**Computed elastic constant C33, mean nearest-neighbour distance and bulk modulus across crystals that contain arsenic**

Calculations with SevenNet-0 in SevenNet 0.13.0 give the elastic constant C33, mean nearest-neighbour distance and bulk modulus shown here. The set holds 9 crystals that contain arsenic.

```
crystal	structure	C33 (GPa)	mean nearest-neighbour distance (Å)	bulk modulus (GPa)
Al2GaSb2As	P3m1	88	2.57	49.8
CaAgAs	P-62m	92	2.86	53.8
BaMnIrAs2	I-4m2	66	2.66	54.7
CaAgAs	P6_3/mmc	60	2.81	55.5
Al2SbAs	P3m1	109	2.52	55.8
CdSiAs2	I-42d	67	2.47	58.0
GaInBAs3	P3m1	120	2.34	61.5
Al5AsP4	I-4m2	117	2.39	84.3
NiAs2O6	P-31m	170	1.89	138.2
```

There is a tendency here. Crystals with a larger mean nearest-neighbour distance mostly show a lower bulk modulus. One exception is CaAgAs (P6_3/mmc) compared with Al2GaSb2As. The mean nearest-neighbour distance of CaAgAs (P6_3/mmc) is larger (2.81 Å against 2.57 Å). Its bulk modulus, 55.5 GPa, is still higher than the 49.8 GPa of Al2GaSb2As. Not all of these crystals may be possible to make. The calculations do not settle this, and some exist only on paper.